Minimum direct gap and maximum atomic spin moment of crystals that contain iron, calculated values

For this sheet I ran revTPSS calculations in VASP on 6 crystals that contain iron. The table gives the resulting minimum direct gap and maximum atomic spin moment. Before these calculations, I relaxed the crystal structures with PBE. The mean atomic mass is not a result of my calculations. It follows directly from the formula.

| crystal | structure | mean atomic mass (u) | minimum direct gap (eV) | max. spin moment of an atom (μB) |
|---|---|---|---|---|
| GaFeO3 | R-3 | 34.7 | 1.2 | 3.96 |
| InFeO3 | R-3 | 43.7 | 1.1 | 3.95 |
| AlFe2BiO6 | R3 | 44.4 | 0.9 | 3.80 |
| ScFe2BiO6 | R3 | 46.2 | 1.2 | 3.80 |
| InFe2BiO6 | R3 | 53.1 | 1.0 | 3.81 |
| LaFe2BiO6 | R3 | 55.6 | 1.1 | 3.78 |

The maximum atomic spin moment ranges from 3.78 μB for LaFe2BiO6 up to 3.96 μB for GaFeO3. The maximum atomic spin moment and the mean atomic mass tend to move in opposite directions: where the maximum atomic spin moment is larger, the mean atomic mass is mostly lower. I note an exception in InFe2BiO6 and AlFe2BiO6: InFe2BiO6 has the larger maximum atomic spin moment (3.81 μB, against 3.80 μB for AlFe2BiO6), while its mean atomic mass of 53.1 u is higher than the 44.4 u of AlFe2BiO6.